# Table of crystals of space group P2/m that contain selenium with lattice parameter b and volume per atom

The table below lists the lattice parameter b and volume per atom of 17 crystals of space group P2/m that contain selenium, all calculated with PBE+D3(BJ) in GPAW. Keep in mind that calculations like these do not tell you whether all of these crystals can be made. Some of them exist only on paper.

| crystal | b (Å) | volume per atom (Å³) |
|---|---|---|
| TiPtSe2S2 | 3.55 | 19.7 |
| ZrTiSe4 | 3.61 | 22.2 |
| Ga4Se3S3 | 3.62 | 20.5 |
| TaPt3Se2S6 | 3.56 | 18.9 |
| Pt3ReSe2S6 | 3.57 | 18.1 |
| NbPt3Se2S6 | 3.57 | 18.7 |
| GeSn3Se8 | 3.78 | 24.7 |
| HfPtSe2S2 | 3.67 | 21.4 |
| VSnSe4 | 3.56 | 22.3 |
| Mo2SeS3 | 3.18 | 17.9 |
| ZrPtSe4 | 3.75 | 22.1 |
| TaPt3Se8 | 3.69 | 21.0 |
| ZrPtTe2Se2 | 3.80 | 24.5 |
| VPt3Se8 | 3.68 | 20.0 |
| In4Se3S3 | 3.88 | 23.9 |
| Al4Se3S3 | 3.56 | 19.8 |
| Bi4Te3Se3 | 4.26 | 30.8 |

In this set, Bi4Te3Se3 has the largest volume per atom, 30.8 Å³, and Mo2SeS3 the smallest, 17.9 Å³. As a rough rule, crystals with a larger lattice parameter b here also tend to have a larger volume per atom, though not in every case.

For VPt3Se8 and VSnSe4, the lattice parameter b is 3.68 Å and 3.56 Å, and the volume per atom is 20.0 Å³ and 22.3 Å³. Here the crystal with the larger lattice parameter b has the smaller volume per atom, against the tendency. Likewise, Pt3ReSe2S6 does not follow the pattern when compared with TiPtSe2S2. Its lattice parameter b is larger, at 3.57 Å against 3.55 Å, while its volume per atom, at 18.1 Å³, is smaller than that of TiPtSe2S2, which is 19.7 Å³. Among the 9 crystals that contain sulfur, the mean volume per atom is 19.9 Å³. The remaining crystals give 23.4 Å³.